Crystals that contain gallium and their calculated formation energy, volume per atom and band gap

Using VASP 6.6.1 with r2SCAN, we computed the formation energy, volume per atom and band gap of 13 crystals that contain gallium, and the table reports the results.

```
crystal	formation energy (eV/atom)	volume per atom (Å³)	band gap (eV)
Sc6Al3Ga2InN12 (P-1)	-1.4165	10.450	1.667
Y3GaIn2N6 (P4mm)	-0.9706	13.339	0.869
Al3GaIn2Sb5As (Cm)	-0.2732	30.055	0.642
Ga4InSb3P2 (Imm2)	-0.2702	26.256	0.284
AlGaIn4Sb6 (Pm)	-0.2321	33.119	0.188
Ta4GaTe4Se4 (F-43m)	-0.6852	25.350	0.000
Ga2In2Sb3As (Pm)	-0.2591	30.367	0.000
Al3GaSb4 (Pmm2)	0.0905	28.248	0.000
HfTi5Ga4 (P4/m)	-0.4648	16.708	0.000
ZnGa2GeO6 (P-6m2)	-1.6858	10.826	0.000
GaInSiO4 (C2/m)	-1.8923	14.466	0.000
GaInSe3 (P6_3/mmc)	-0.5057	24.929	0.000
AlGaAsN (R3m)	-0.3670	16.585	0.000
```

Among these crystals, AlGaIn4Sb6 has the largest volume per atom, 33.119 Å³, and Sc6Al3Ga2InN12 the smallest, 10.450 Å³. Crystals with a larger volume per atom tend to have a higher formation energy as well, although the trend is not strict. Compared with AlGaAsN, Ta4GaTe4Se4 has a larger volume per atom (25.350 Å³ versus 16.585 Å³) but a formation energy that is lower (-0.6852 eV/atom versus -0.3670 eV/atom), contrary to the general tendency. The same kind of deviation appears for Ga2In2Sb3As relative to Al3GaSb4, since Ga2In2Sb3As combines a larger volume per atom (30.367 Å³, compared with 28.248 Å³) with a lower formation energy (-0.2591 eV/atom, compared with 0.0905 eV/atom). Averaged over the 5 crystals that contain antimony, the volume per atom is 29.609 Å³. For the remaining crystals, the average is 16.582 Å³.